**Formation energy, c-axis product of resistivity and mean free path, density and mean nearest-neighbour distance computed for crystals that contain copper**

For 11 crystals that contain copper I have put together the formation energy, c-axis product of resistivity and mean free path, density and mean nearest-neighbour distance below. None of these numbers are measured. They come from PBE calculations run in GPAW 26.7.0.

| crystal | structure | formation energy (eV/atom) | c-axis product of resistivity and mean free path (×10⁻¹⁶ Ω m²) | density (g/cm³) | mean nearest-neighbour distance (Å) |
|---|---|---|---|---|---|
| Al3Cu | I4/mmm | −0.046 | 6.90 | 3.93 | 2.7799 |
| Al2Cu | I4/mcm | −0.162 | 6.70 | 4.34 | 2.5420 |
| Al2Cu | CdI2 type | −0.105 | 15.13 | 4.39 | 2.5812 |
| AlCu | WC type | −0.132 | 12.23 | 5.43 | 2.5987 |
| TiCu | P4/nmm | −0.143 | 14.71 | 6.39 | 2.6088 |
| NbCu | NiAs type | 0.575 | 27.02 | 7.80 | 2.4878 |
| CoCu | WC type | 0.151 | 9.69 | 8.80 | 2.5033 |
| NiCu | WC type | 0.033 | 10.98 | 8.91 | 2.5098 |
| AlCuPt | P3m1 | −0.346 | 8.11 | 10.95 | 2.5745 |
| CuPt | WC type | −0.134 | 13.16 | 15.25 | 2.6921 |
| CuIr | P4/mmm | 0.280 | 5.81 | 15.79 | 2.6679 |

Of the crystals in the table, NbCu has the largest c-axis product of resistivity and mean free path (27.02 ×10⁻¹⁶ Ω m²) and CuIr the smallest c-axis product of resistivity and mean free path (5.81 ×10⁻¹⁶ Ω m²). Knowing the c-axis product of resistivity and mean free path of a crystal here tells you little about its mean nearest-neighbour distance. PBE usually gives volumes slightly larger than measured ones, and so densities slightly too low.